## Table of calculated outward shift of the neighbours, gap between filled and empty levels and maximum shift of a host atom for point defects in crystals that contain sulfur

We calculated the outward shift of the neighbours, gap between filled and empty levels and maximum shift of a host atom of 11 point defects in crystals that contain sulfur using GFN1-xTB as implemented in tblite 0.8.0, and the results are collected in the following table.

| crystal | crystal structure | defect | mean outward shift of neighbours (Å) | gap between filled and empty levels (eV) | max. shift of a host atom (Å) |
|---|---|---|---|---|---|
| PtS | P4_2/mmc | Pt vacancy, −0.75% biaxial strain in the (001) plane, cell of 31 atoms | -0.280 | 0.037 | 0.362 |
| WMoSe3S | P3m1 | Mo vacancy, −2% biaxial strain in the (0001) plane, cell of 23 atoms | -0.182 | 0.000 | 0.233 |
| W4Se7S | P3m1 | Se vacancy (site 6 of 7), cell of 35 atoms | -0.131 | 0.551 | 0.167 |
| W4SeS7 | P3m1 | S vacancy (site 5 of 7), cell of 47 atoms | -0.059 | 0.292 | 0.073 |
| W3Se2S4 | P3m1 | S vacancy (site 1 of 4), cell of 35 atoms | -0.055 | 0.281 | 0.073 |
| W4Se5S3 | P3m1 | W vacancy (site 2 of 4), cell of 35 atoms | -0.024 | 0.000 | 0.105 |
| W2MoSeS5 | – | S-on-W antisite (next to 5 S and 1 Se), sheet, cell of 27 atoms | -0.008 | 0.525 | 0.155 |
| W4MoSe5S5 | Cm | S-on-Se antisite (site 4 of 5), cell of 30 atoms | 0.002 | 1.464 | 0.037 |
| W2MoSe2S4 | Cm | Se-on-S antisite (site 1 of 4), cell of 27 atoms | 0.009 | 1.425 | 0.023 |
| WMoSe2S2 | Cm | Mo-on-W antisite (next to 2 S and 4 Se), cell of 24 atoms | 0.028 | 0.944 | 0.032 |
| TiSeS | – | Se vacancy, sheet, cell of 35 atoms | 0.373 | 0.000 | 0.376 |

- Across the table, the maximum shift of a host atom generally runs opposite to the gap between filled and empty levels: where the gap between filled and empty levels is larger, the maximum shift of a host atom is usually smaller.
- For the Se vacancy in W4Se7S and the S vacancy in W3Se2S4 the tendency does not hold. With 0.551 eV, the gap between filled and empty levels of the Se vacancy in W4Se7S is larger than the 0.281 eV of the S vacancy in W3Se2S4, yet its maximum shift of a host atom, 0.167 Å, is larger than 0.073 Å.
- Among the crystals in the table, the Se vacancy in TiSeS has the largest maximum shift of a host atom (0.376 Å), whereas the Se-on-S antisite in W2MoSe2S4 has the smallest (0.023 Å).